Minimum direct gaps of crystals that contain selenium

For this exercise I calculated the minimum direct gaps of 20 crystals that contain selenium with HSE06, running VASP, and collected the results in the table below. All calculations start from structures relaxed with another method, PBEsol. Only the mean atomic mass is not a calculated result here. The formula determines it.

```
crystal        structure  minimum direct gap (eV)  mean atomic mass (u)
GaAgSe2            I-42d                     1.31                    84
Cd2PbSe3           I-4m2                     1.60                   111
CsNaSe            P4/nmm                     2.44                    78
Pb4TeSe2S           P4mm                     0.63                   143
MgHgSe2            P-4m2                     1.33                    96
ZnSe2O5             Pbcn                     4.29                    38
MgCdSe2            I-42d                     2.59                    74
Cd4PbTe4Se           R3m                     1.42                   125
PdPtSe2S2         P2_1/c                     1.58                    87
Be2Cd4Se3S3         P3m1                     2.02                    67
Cd4SeS3            P-43m                     1.99                    78
ZrHf2TiSe8         I-42m                     1.10                    94
Cu2HgSnSe4           I-4                     0.25                    95
CaCu2SnSe4         I-42m                     1.40                    75
BiSbSe3              R3m                     0.34                   114
FeSe2               Pnnm                     2.09                    71
Zn5HgTe4Se2         P3m1                     1.24                   100
Cd4Te2SeS             Cm                     1.38                   102
Cd5SeS4            I-4m2                     2.00                    77
Zn3Hg3TeSe2S3       P31m                     1.19                    98
```

- Of all entries, ZnSe2O5 has the largest minimum direct gap, at 4.29 eV, and Cu2HgSnSe4 the smallest, at 0.25 eV.
- On the whole, minimum direct gap falls as mean atomic mass rises in this table, though not in every case.
- Among the exceptions I count Cd4PbTe4Se and ZrHf2TiSe8. Here the crystal with the higher mean atomic mass, Cd4PbTe4Se (125 u against 94 u), has the larger minimum direct gap (1.42 eV against 1.10 eV).